## Calculated distance to the site's neighbours and change in volume per atom in point defects in crystals that contain phosphorus

Each row holds one of 10 point defects in crystals that contain phosphorus. The columns give distance to the site's neighbours and change in volume per atom. The values come from calculations with GFN1-xTB in tblite.

```
crystal     crystal structure                                                               defect  mean distance to neighbours (Å)  change in volume (%)
Ga2AsP                     C2                                           Se-doped, cell of 36 atoms                            2.588                   1.9
Al7As5P2                  R3m                                           Mg-doped, cell of 42 atoms                            2.504                   0.5
AlGaIn4P6                P3m1                                           As-doped, cell of 36 atoms                            2.508                   0.0
In3As2P                  Pmm2                                           Se-doped, cell of 24 atoms                            2.687                   2.0
Ga3As2P                  P3m1                   12.5% Bi, +0.5% biaxial strain in the (0001) plane                            2.629                   2.3
AlGa3As2P2               Pmm2                                                             16.7% Cd                            2.675                   2.8
Al4As3P                   R3m   Ga-doped, +3% biaxial strain in the (0001) plane, cell of 32 atoms                            2.517                   0.2
Ga3AsP2                    Cm                                                             8.33% Hg                            2.650                   1.9
Al2GaAsP2                Imm2                                           Sn-doped, cell of 30 atoms                            2.647                   1.2
Al2Ga2As3P              P-4m2  Ge-doped, +0.5% biaxial strain in the (001) plane, cell of 32 atoms                            2.619                   0.4
```

Of the crystals in the table, Se-doped In3As2P has the largest distance to the site's neighbours, at 2.687 Å. The smallest distance to the site's neighbours belongs to Mg-doped Al7As5P2, at 2.504 Å. A larger change in volume per atom mostly goes with a larger distance to the site's neighbours. This is a tendency, not a strict rule. The tendency fails for Mg-doped Al7As5P2 and Ga-doped Al4As3P. The change in volume per atom is 0.5 % for Mg-doped Al7As5P2 and 0.2 % for Ga-doped Al4As3P. The distance to the site's neighbours is 2.504 Å for Mg-doped Al7As5P2 and 2.517 Å for Ga-doped Al4As3P, so that of Mg-doped Al7As5P2 is smaller. Crystals that contain aluminium number 6. Their distance to the site's neighbours averages 2.578 Å. The rest average 2.639 Å.